**Table of band gap and ionisation energy for films that contain zinc**

Below are the band gap and ionisation energy of 6 films that contain zinc. Each value was computed with HSEsol in the unnamed code. Before these calculations, the structures had been relaxed with a different method, HSE06.

| crystal | crystal structure | film | band gap (eV) | ionisation energy (eV) |
|---|---|---|---|---|
| ZnGeO3(10-11) | R-3 | 16.5 Å | 3.55 | 8.2 |
| Zn4CdTe4Se(100) | Imm2 | 8.6 Å | 2.49 | 5.9 |
| Zn4CdTeSe4(100) | Imm2 | 8.2 Å | 2.36 | 6.0 |
| MgZn2Hg2Te5(100) | I-4m2 | 8.9 Å | 1.71 | 5.6 |
| MgZn2N2(10-11) | P-3m1 | 7.7 Å | 1.45 | 4.5 |
| Zn2GeSnAs4(100) | I-4 | 5.7 Å | 0.46 | 5.2 |

Sorted by band gap, the crystals fall roughly into the same order by ionisation energy. A larger band gap usually comes with a higher ionisation energy. The tendency does not hold for Zn4CdTe4Se(100) and Zn4CdTeSe4(100). The band gap of Zn4CdTe4Se(100), 2.49 eV, is larger than that of Zn4CdTeSe4(100), 2.36 eV, but its ionisation energy, 5.9 eV, is lower than the 6.0 eV of Zn4CdTeSe4(100).